Results of a calculation of formation energy and band gap for crystals of space group C2

In a series of Quantum ESPRESSO calculations with PBEsol, the formation energy and band gap were determined for 12 crystals of space group C2, and the table summarizes the outcome. Unlike the other columns, the mean atomic mass was not calculated but derived from the formula of each crystal. As a rule, PBEsol underestimates band gaps compared with measurement.

| crystal | mean atomic mass (u) | formation energy (eV/atom) | band gap (eV) |
|---|---|---|---|
| NaLiAl2Si4O12 | 19 | -2.848 | 5.468 |
| LiTaP3HO10 | 28 | -2.028 | 0.275 |
| GaAlN2 | 31 | -0.865 | 2.191 |
| Si2Ge3SnN8 | 36 | -0.409 | 1.937 |
| Li4TaNb2BiO12 | 40 | -2.247 | 1.489 |
| Na4IrRuO6 | 40 | -1.306 | 0.176 |
| Al2GaIn5S8 | 60 | -0.631 | 0.000 |
| In3Cu5O4 | 61 | -0.439 | 0.000 |
| Rb2GePbO4 | 64 | -1.514 | 2.638 |
| Ga3In2As5 | 81 | -0.259 | 0.000 |
| TaNbP2 | 84 | -1.071 | 0.000 |
| W2MoSiGe5 | 95 | -0.081 | 0.000 |

Splitting the table into the 3 crystals that contain aluminium and the rest, we obtain mean band gap values of 2.553 eV and 0.724 eV, respectively. On the whole, the mean atomic mass is lower where the band gap is larger, even if not every pair of crystals follows this pattern. One pair that departs from this trend is Rb2GePbO4 and LiTaP3HO10. Although the band gap of Rb2GePbO4 is larger (2.638 eV compared with 0.275 eV), its mean atomic mass of 64 u is higher than the 28 u found for LiTaP3HO10.